This entry gives minimum direct gaps for 10 crystals of space group P6_3mc that contain oxygen. The values come from PBE calculations in CP2K. The column for mean atomic mass is not computed. It is taken from the chemical formula.

| crystal | mean atomic mass (u) | minimum direct gap (eV) |
|---|---|---|
| Mg2Hf3O8 | 54.8 | 4.7 |
| SnSiO4 | 35.1 | 2.6 |
| Mg2Ge3O8 | 30.3 | 2.4 |
| AlSbO4 | 35.5 | 2.3 |
| GaPb3PO7 | 69.5 | 2.5 |
| Mg2Zr3O8 | 34.6 | 4.2 |
| Li2NbCo3O8 | 29.4 | 0.8 |
| AlBiO4 | 50.0 | 0.5 |
| Mg2Ti3O8 | 24.6 | 2.8 |
| Mg2Sn3O8 | 41.0 | 1.8 |

Mg2Hf3O8 has the largest minimum direct gap in the table, 4.7 eV. AlBiO4 has the smallest minimum direct gap, 0.5 eV. No clear trend connects minimum direct gap with mean atomic mass for these crystals. Crystals that contain magnesium number 5. On average their minimum direct gap is 3.2 eV. For the remaining crystals it is 1.7 eV.